In the table below, 8 crystals that contain gallium are listed together with their mean nearest-neighbour distance, minimum direct gap and formation energy, which were calculated with optB88-vdW using CP2K 2026.2. The mean atomic mass is determined by the formula alone and does not come from the calculations.

<table>
<tr><th>crystal</th><th>structure</th><th>mean nearest-neighbour distance (Å)</th><th>mean atomic mass (u)</th><th>minimum direct gap (eV)</th><th>formation energy (eV/atom)</th></tr>
<tr><td>Y3Sc2GaN6</td><td>Cm</td><td>2.18</td><td>42.5</td><td>0.93</td><td>-1.7232</td></tr>
<tr><td>YGa2N3</td><td>Immm</td><td>2.16</td><td>45.1</td><td>0.68</td><td>-0.7094</td></tr>
<tr><td>YGaN2</td><td>R-3m</td><td>2.28</td><td>46.7</td><td>1.63</td><td>-1.0140</td></tr>
<tr><td>AlGaIn2N4</td><td>Pm</td><td>1.99</td><td>47.8</td><td>0.74</td><td>-0.5797</td></tr>
<tr><td>Sc2GaIn3N6</td><td>Cm</td><td>2.22</td><td>49.0</td><td>1.13</td><td>-0.6434</td></tr>
<tr><td>GaInSe2</td><td>P6_3mc</td><td>2.61</td><td>85.6</td><td>0.15</td><td>-0.5394</td></tr>
<tr><td>NaGaTe2</td><td>R3m</td><td>3.03</td><td>87.0</td><td>0.35</td><td>-0.3631</td></tr>
<tr><td>GaCd2AgSe4</td><td>I-42m</td><td>2.55</td><td>89.8</td><td>0.22</td><td>-0.5184</td></tr>
</table>

The highest formation energy in the table is found for NaGaTe2 (-0.3631 eV/atom), the lowest for Y3Sc2GaN6 (-1.7232 eV/atom). For most entries, a higher mean atomic mass is accompanied by a higher formation energy. YGaN2 and YGa2N3 run against this tendency. Although YGaN2 has the higher mean atomic mass (46.7 u, compared with 45.1 u for YGa2N3), its formation energy of -1.0140 eV/atom is lower than the -0.7094 eV/atom of YGa2N3. The 3 crystals that contain yttrium have a mean formation energy of -1.1489 eV/atom, the others one of -0.5288 eV/atom.